### Calculated mean nearest-neighbour distance and band gap for crystals of 5 elements

The table summarizes the mean nearest-neighbour distance and band gap computed for 13 crystals of 5 elements, using the LDA method as implemented in GPAW.

```
crystal                mean nearest-neighbour distance (Å)  band gap (eV)
Cs4GeSnPb2I12 (Pm)                                    3.19          1.835
GaIn3SbAs2P (Pm)                                      2.51          0.000
Ba4ZrHfSi4O16 (P4)                                    1.82          4.319
ScNbSiGeO8 (I-4m2)                                    1.75          3.253
Al2In4B2Sb3As5 (Amm2)                                 2.35          0.000
AlGa2In2BAs6 (Cm)                                     2.34          0.338
Y4ZrHfSi2O14 (Cm)                                     1.84          4.636
BaSrNbAlO6 (F-43m)                                    2.09          3.139
Sc4ZrHfSi2O14 (Cm)                                    1.81          4.626
AgAuHgSiSe4 (I-4)                                     2.41          0.000
NaZnCO3F (P-6m2)                                      1.60          2.158
AlGaIn2As2P2 (Fmm2)                                   2.43          0.740
Al2In4B2SbAs7 (Amm2)                                  2.32          0.229
```

- In most cases, the mean nearest-neighbour distance is smaller where the band gap is larger.
- This tendency is not followed by Cs4GeSnPb2I12 and Al2In4B2Sb3As5. Although the band gap of Cs4GeSnPb2I12 is larger (1.835 eV against 0.000 eV), its mean nearest-neighbour distance of 3.19 Å is larger than the 2.35 Å of Al2In4B2Sb3As5.
- The trend is also broken by Y4ZrHfSi2O14 and NaZnCO3F, since the band gap of Y4ZrHfSi2O14 (4.636 eV) is larger than that of NaZnCO3F (2.158 eV), while the mean nearest-neighbour distance of Y4ZrHfSi2O14 (1.84 Å) is larger than that of NaZnCO3F (1.60 Å).

The synthesisability of these crystals is not addressed by calculations of this type, and a number of them are purely hypothetical.